Calculated densities of states near the Fermi level are tabulated for 11 crystals that contain arsenic. Calculations were done with PBEsol in GPAW 26.7.0. A separate LDA relaxation preceded these calculations. The mean atomic mass is not a calculated result. It follows from the formula.

```
crystal            mean atomic mass (u)  DOS within 0.2 eV of the Fermi level (states/eV per atom)
Ga4AsN3 (Pmm2)                    49.48                                                       0.09
Hg2AsI (R3m)                     150.75                                                       0.09
InPd2As (Pmn2_1)                 100.65                                                       0.28
CdSiAs2 (P3m1)                    72.58                                                       0.37
NbAs2 (I4/mmm)                    80.92                                                       0.45
InAu2As (Pmn2_1)                 145.92                                                       0.35
InPt2As (Pmn2_1)                 144.98                                                       0.29
CsHg4As3 (P4/mmm)                145.00                                                       0.35
CrCoAs (P4/nmm)                   61.95                                                       0.96
GaInSbAs (P3m1)                   95.31                                                       0.11
Hg2AsCl (R3m)                    127.89                                                       0.17
```

No clear relation between the density of states near the Fermi level and the mean atomic mass is seen in this table.